The table lists the elastic constant C44, elastic constant C33 and maximum zone-centre phonon frequency without LO shift of 12 crystals of space group P3m1, calculated with MACE-MPA-0 in MACE.

```
crystal     C44 (GPa)  C33 (GPa)  max. phonon at Γ, no LO shift (cm⁻¹)
TaNb3SiC3       158.9     334.76                                604.80
HfMo2SiC2        85.3     257.20                                572.62
MgCu5O6          18.0     156.73                                540.31
CaZn2Cd3O6       16.6     143.33                                516.62
ScGaN2           35.0     170.28                                509.38
CaZnCd2O4        20.5     104.38                                499.10
LaErO3           52.6     145.23                                476.69
CeScO3           61.1     114.91                                436.66
Al5BAs6          26.6     159.62                                407.56
ZnGeAsP          21.8     137.70                                351.52
NbCrMo          111.0     349.36                                229.58
SrAl2InAs         0.4      45.89                                219.49
```

NbCrMo has the highest elastic constant C33 in the table, at 349.36 GPa, while SrAl2InAs has the lowest, at 45.89 GPa. Crystals with a higher elastic constant C44 generally have a higher elastic constant C33 as well, though not without exception. Compare CeScO3 and MgCu5O6: the elastic constant C44 is higher for CeScO3 (61.1 GPa as opposed to 18.0 GPa), yet the elastic constant C33 of CeScO3 is lower, at 114.91 GPa against 156.73 GPa. Likewise, CaZnCd2O4 has a higher elastic constant C44 than CaZn2Cd3O6 (20.5 GPa and 16.6 GPa respectively), although its elastic constant C33, 104.38 GPa, is lower than the 143.33 GPa found for CaZn2Cd3O6. Splitting the table, the 3 crystals that contain arsenic give a mean elastic constant C33 of 114.40 GPa, while the others give 197.35 GPa.